Below are the effective hole mass and mean nearest-neighbour distance of 9 crystals of space group P-3m1. The calculations used rev-vdW-DF2 as implemented in CP2K 2026.2.

| crystal | hole mass (mₑ) | mean nearest-neighbour distance (Å) |
|---|---|---|
| BaMg2Sb2 | 0.186 | 3.05 |
| SrMg2Sb2 | 0.193 | 3.00 |
| CaMg2Sb2 | 0.197 | 2.96 |
| HfSnS4 | 0.751 | 2.58 |
| ZrSn2S6 | 0.768 | 2.60 |
| CdGe2I6 | 1.204 | 3.06 |
| Pd3P2S8 | 1.250 | 2.13 |
| PtSnS4 | 1.530 | 2.51 |
| Na2PtF6 | 3.410 | 2.10 |

Na2PtF6 has the largest effective hole mass in the table, 3.410 mₑ, and BaMg2Sb2 has the smallest effective hole mass, 0.186 mₑ. Compared pair by pair, the crystal whose effective hole mass is larger usually has the smaller mean nearest-neighbour distance.

CdGe2I6 and CaMg2Sb2 go against this tendency. CdGe2I6 has the larger effective hole mass (1.204 mₑ against 0.197 mₑ), yet its mean nearest-neighbour distance is larger: 3.06 Å against 2.96 Å. In the series CaMg2Sb2 0.197 mₑ, SrMg2Sb2 0.193 mₑ, BaMg2Sb2 0.186 mₑ, one element moves down its group and the effective hole mass falls at each step. For the 3 entries that contain antimony, the mean effective hole mass comes to 0.192 mₑ. The other entries average 1.486 mₑ.